**Point defects in crystals that contain germanium: change in volume per atom and distance to the site's neighbours**

Here we look at 10 point defects in crystals that contain germanium. For each of them the table gives the change in volume per atom and distance to the site's neighbours, calculated with AM05 in VASP 6.6.1.

```
crystal    crystal structure                                              defect  change in volume (%)  mean distance to neighbours (Å)
Ge4Sn                  I-4m2                                            12.5% Sb                   6.8                            2.769
SiGe2                   F222       25% As, −1% biaxial strain in the (110) plane                   1.9                            2.417
Si4GeSn                 P3m1                          As-doped, cell of 24 atoms                   0.7                            2.489
Si3Ge3Sn2               P3m1  8.33% Al, −1.5% biaxial strain in the (0001) plane                   0.5                            2.488
Li2GePbS4              I-42m                          Ga-doped, cell of 32 atoms                   0.3                            2.265
Si2Ge3C                 P3m1                          Ga-doped, cell of 24 atoms                   0.2                            2.335
SiGe2Sn                 P3m1                          Ga-doped, cell of 36 atoms                   0.0                            2.497
LiPd2Ge              Heusler                                            12.5% Al                  −0.2                            2.593
Mg2Ge           antifluorite                          Au-doped, cell of 24 atoms                  −1.0                            2.760
Ge                   diamond                                             1.85% N                  −1.9                            2.147
```

The change in volume per atom and the distance to the site's neighbours seem to vary independently of each other in this table. Of all the crystals listed, Ge4Sn with 12.5% Sb has the largest distance to the site's neighbours, at 2.769 Å. The smallest distance to the site's neighbours belongs to Ge with 1.85% N, at 2.147 Å.